### The calculated change in volume per atom and distance to the site's neighbours of a set of point defects in crystals that contain hafnium

The table brings together 9 point defects in crystals that contain hafnium and their change in volume per atom and distance to the site's neighbours, every figure the result of a calculation with PBEsol, run in VASP.

```
crystal    crystal structure                                                                defect  change in volume (%)  mean distance to neighbours (Å)
HfTiPb2O6                R3m                                                              12.5% Ag                 -2.59                            2.502
Zr2HfTiO8               Cmmm                                                              12.5% La                  2.52                            2.320
Hf2SnC              P6_3/mmc                                             B-doped, cell of 32 atoms                  0.89                            2.300
Hf2CN                   R-3m  Mo-doped, −0.5% biaxial strain in the (0001) plane, cell of 32 atoms                 -0.55                            2.270
HfWC                    P3m1                                             N-doped, cell of 27 atoms                 -0.32                            2.184
HfTi5N6                 P2/m                                                                 20% W                  1.17                            2.145
HfO2                P4_2/nmc                      6.25% F, +0.5% biaxial strain in the (001) plane                 -0.38                            2.136
HfGe2SnO8                I-4                                                               6.25% F                  3.22                            2.067
HfTiO4                P2_1/m                                                               12.5% F                 -1.37                            2.015
```

HfTiPb2O6 with 12.5% Ag has the largest distance to the site's neighbours in the table, 2.502 Å, and HfTiO4 with 12.5% F the smallest distance to the site's neighbours, 2.015 Å. The distance to the site's neighbours and the change in volume per atom show no clear relation to each other here.